The table lists the band gap, surface energy and mean nearest-neighbour distance of 14 films that contain antimony. All values were calculated with PBEsol in VASP.

```
crystal,crystal structure,film,band gap (eV),surface energy (J/m²),mean nearest-neighbour distance (Å)
ZnSb2O6(001),P4_2/mnm,18.7 Å,0.687,2.09,1.98
Co2SbAsSe2(001),P2_1,17.4 Å,0.229,1.06,2.35
TaFeSb(110),half-Heusler,10.4 Å,0.000,2.33,2.47
IrSbTe(010),Pca2_1,12.8 Å,0.384,0.96,2.60
SbAs(11-20),R3m,6.1 Å,0.216,0.56,2.60
ZnAlSbTe(11-20),R3m,6.5 Å,0.464,0.50,2.62
VSb2(101),I4/mcm,10.5 Å,0.000,0.88,2.65
AlGa2InSb4(11-20),P3m1,8.8 Å,0.927,0.45,2.66
InAuSb2(11-20),P3m1,4.3 Å,0.000,0.40,2.66
AuSb2(001),Pa-3,10.0 Å,0.000,0.45,2.71
BiSbSe3(100),Pnma,17.4 Å,0.930,0.13,2.72
NaMnSb(100),P4/nmm,10.8 Å,0.000,0.64,2.79
Ca4Sb2Se(11-20),P-6m2,7.4 Å,0.674,0.59,2.89
KMgSb(10-10),P6_3mc,8.3 Å,0.770,0.35,2.95
```

For mean nearest-neighbour distance, KMgSb(10-10) stands at the top with 2.95 Å. ZnSb2O6(001) stands at the bottom with 1.98 Å. The mean nearest-neighbour distance largely runs against the surface energy. Crystals with a higher surface energy mostly show a smaller mean nearest-neighbour distance. Ca4Sb2Se(11-20) and InAuSb2(11-20) go against this trend. The surface energy of Ca4Sb2Se(11-20) is higher (0.59 J/m² against 0.40 J/m²). Yet its mean nearest-neighbour distance is larger: 2.89 Å against 2.66 Å.